# Films that contain sulfur: electron affinity, band gap, ionisation energy and mean nearest-neighbour distance

The table lists electron affinity, band gap, ionisation energy and mean nearest-neighbour distance for 14 films that contain sulfur, calculated with PBE in GPAW.

| crystal | crystal structure | film | electron affinity (eV) | band gap (eV) | ionisation energy (eV) | mean nearest-neighbour distance (Å) |
|---|---|---|---|---|---|---|
| PdSeS(100) | Pca2_1 | 8.8 Å | 4.575 | 0.67 | 5.249 | 2.29 |
| Na3AsS4(001) | P-42_1c | 18.0 Å | 4.260 | 1.65 | 5.912 | 2.46 |
| Ga2SeS2(100) | Imm2 | 5.6 Å | 4.214 | 1.71 | 5.925 | 2.27 |
| CdS(11-20) | wurtzite | 6.3 Å | 4.117 | 1.97 | 6.090 | 2.50 |
| Ge5Te4S(010) | Cm | 4.2 Å | 3.979 | 0.77 | 4.744 | 2.69 |
| CdZnS2(11-20) | R3m | 4.0 Å | 3.720 | 2.37 | 6.093 | 2.32 |
| PbS(001) | rock salt | 15.0 Å | 3.549 | 0.82 | 4.373 | 2.85 |
| ZnS(11-20) | wurtzite | 5.8 Å | 3.538 | 2.72 | 6.255 | 2.29 |
| Pb5TeS4(010) | C2/m | 8.6 Å | 3.432 | 1.29 | 4.723 | 2.78 |
| Pb5SeS4(010) | C2/m | 4.3 Å | 3.106 | 1.72 | 4.830 | 2.74 |
| Pb5Se2S3(010) | Immm | 6.1 Å | 3.021 | 1.42 | 4.440 | 2.74 |
| CsGaS2(001) | C2/c | 8.3 Å | 2.656 | 2.59 | 5.242 | 2.58 |
| Na2S(110) | antifluorite | 7.0 Å | 2.466 | 1.98 | 4.446 | 2.78 |
| SrS(110) | rock salt | 8.6 Å | 1.992 | 2.22 | 4.211 | 2.89 |

The largest mean nearest-neighbour distance belongs to SrS(110) (2.89 Å), the smallest to Ga2SeS2(100) (2.27 Å). The ionisation energy is mostly lower where the mean nearest-neighbour distance is larger. Compare CdS(11-20) with PdSeS(100). With 2.50 Å, CdS(11-20) has the larger mean nearest-neighbour distance (against 2.29 Å), yet its ionisation energy of 6.090 eV is higher than the 5.249 eV of PdSeS(100). The tendency also fails for CdZnS2(11-20) and Ga2SeS2(100). Although the mean nearest-neighbour distance of CdZnS2(11-20) is larger (2.32 Å against 2.27 Å), its ionisation energy is higher (6.093 eV against 5.925 eV).